# Table of lattice parameter a, Fermi velocity, density and density of states near the Fermi level for crystals of the CsCl type

Below are 8 crystals of the CsCl type with their lattice parameter a, Fermi velocity, density and density of states near the Fermi level. All values are calculated, with SCAN in GPAW 26.7.0.

\begin{tabular}{lrrrr}
\hline
crystal & a (Å) & mean Fermi velocity (×10⁵ m/s) & density (g/cm³) & DOS within 0.2 eV of the Fermi level (states/eV per atom) \\
\hline
WMo & 3.15 & 6.92 & 14.929 & 0.434 \\
ScPt & 3.26 & 9.25 & 11.487 & 0.468 \\
ZrHf & 3.53 & 3.99 & 10.196 & 1.693 \\
BePd & 2.80 & 6.17 & 8.715 & 0.386 \\
ScCd & 3.50 & 4.69 & 6.085 & 0.725 \\
LaMg & 3.97 & 3.61 & 4.333 & 1.016 \\
ScAl & 3.36 & 4.89 & 3.137 & 0.378 \\
MgSc & 3.59 & 3.65 & 2.480 & 1.087 \\
\hline
\end{tabular}

The Fermi velocity ranges from 3.61 ×10⁵ m/s for LaMg to 9.25 ×10⁵ m/s for ScPt. Where the lattice parameter a is larger, the Fermi velocity tends to be lower. The tendency does not hold for ScPt and BePd. The lattice parameter a of ScPt is larger (3.26 Å against 2.80 Å), but its Fermi velocity (9.25 ×10⁵ m/s) is higher than that of BePd (6.17 ×10⁵ m/s).